**Maximum gap near the Fermi level and maximum atomic spin moment for point defects in crystals that contain aluminium**

This table holds 10 point defects in crystals that contain aluminium. Its columns give the maximum gap near the Fermi level and maximum atomic spin moment. All values came from r2SCAN calculations in VASP 6.6.1. Before these calculations, the structures were relaxed with PBEsol.

| crystal | crystal structure | defect | max. gap near the Fermi level (eV) | max. spin moment of an atom (μB) |
|---|---|---|---|---|
| AlAs | Imm2 | Pb-doped, −1.5% biaxial strain in the (110) plane, cell of 32 atoms | 0.810 | 0.1 |
| Al2PN | P3m1 | P vacancy, −2% biaxial strain in the (0001) plane, cell of 35 atoms | 0.300 | 0.1 |
| Sc2AlGaN4 | I-4 | Ga vacancy, cell of 31 atoms | 2.258 | 0.2 |
| YAl2N3 | Cmc2_1 | 25% Zn | 2.340 | 0.2 |
| Al2TeSe | – | 16.7% As, sheet | 1.275 | 0.3 |
| AlN | P6_3/mmc | H interstitial, cell of 49 atoms | 2.075 | 0.3 |
| Al3GaO6 | R3 | 16.7% Zr | 3.073 | 0.4 |
| Zn3AlInO6 | R3m | Zn vacancy (site 2 of 3), cell of 32 atoms | 2.054 | 0.4 |
| ScAlCdO4 | R3m | Cd vacancy, cell of 27 atoms | 2.698 | 0.4 |
| ScAl2GaO6 | Cm | Al vacancy (site 2 of 2), cell of 29 atoms | 3.454 | 0.7 |

- The maximum gap near the Fermi level was largest for the Al vacancy in ScAl2GaO6 (3.454 eV) and smallest for the P vacancy in Al2PN (0.300 eV).
- We saw a tendency in the table. Where the maximum atomic spin moment was larger, the maximum gap near the Fermi level was mostly larger too.
- An exception appeared with the Zn vacancy in Zn3AlInO6. Its maximum atomic spin moment of 0.4 μB exceeded the 0.2 μB of YAl2N3 with 25% Zn. Its maximum gap near the Fermi level of 2.054 eV was nonetheless smaller than that of YAl2N3 with 25% Zn, which was 2.340 eV.